The volume per atom, Debye temperature, elastic constant C33 and Poisson's ratio shown below for 11 crystals of three elements were calculated with PET-OMat-S, with every run done in UPET.

<table>
<tr><th>crystal</th><th>structure</th><th>volume per atom (Å³)</th><th>elastic Debye temperature (K)</th><th>C33 (GPa)</th><th>Poisson's ratio</th></tr>
<tr><td>Na4HgSb2</td><td>R-3m</td><td>34.574</td><td>148.40</td><td>48.81</td><td>0.295</td></tr>
<tr><td>ZnCd2Te3</td><td>I-4m2</td><td>33.983</td><td>172.71</td><td>49.88</td><td>0.315</td></tr>
<tr><td>Ga2HgS4</td><td>I-4</td><td>23.709</td><td>247.90</td><td>55.05</td><td>0.252</td></tr>
<tr><td>Si8PbC</td><td>R3m</td><td>19.962</td><td>329.54</td><td>100.78</td><td>0.342</td></tr>
<tr><td>Ga5Sb4P</td><td>R3m</td><td>28.140</td><td>260.75</td><td>101.47</td><td>0.244</td></tr>
<tr><td>Mn2PdRh</td><td>P4/mmm</td><td>14.670</td><td>365.64</td><td>193.07</td><td>0.279</td></tr>
<tr><td>TiTaW2</td><td>P4mm</td><td>16.741</td><td>259.10</td><td>243.36</td><td>0.367</td></tr>
<tr><td>CoNi2Pt3</td><td>P4/mmm</td><td>13.364</td><td>332.49</td><td>253.15</td><td>0.302</td></tr>
<tr><td>Fe2CoPd</td><td>R-3m</td><td>12.631</td><td>301.19</td><td>315.96</td><td>0.390</td></tr>
<tr><td>AlCoPt</td><td>P3m1</td><td>13.584</td><td>344.97</td><td>338.59</td><td>0.313</td></tr>
<tr><td>Zr2TaP3</td><td>I4/mmm</td><td>17.656</td><td>400.29</td><td>348.87</td><td>0.294</td></tr>
</table>

- On the whole, the higher the elastic constant C33, the higher the Debye temperature.
- TiTaW2 goes against the trend when set beside Si8PbC. Its elastic constant C33 is higher, 243.36 GPa against 100.78 GPa, while its Debye temperature is lower, 259.10 K against 329.54 K.
- At the two ends of the Debye temperature range stand Zr2TaP3, at the top with 400.29 K, and Na4HgSb2, at the bottom with 148.40 K.